Listed here are 6 crystals of space group I4mm with their density of states near the Fermi level and density. These are calculated values, obtained with SCAN in VASP, not measurements.

```
crystal	DOS within 0.2 eV of the Fermi level (states/eV per atom)	density (g/cm³)
SrMg2AlIn	0.52	3.484
SrMg2ZnIn	0.59	4.098
VWO5	0.32	4.536
BaFe2AsP	0.53	6.408
CoNiIrSi6	0.28	6.580
NiCuRh	0.87	10.440
```

Knowing the density of a crystal here tells one little about its density of states near the Fermi level.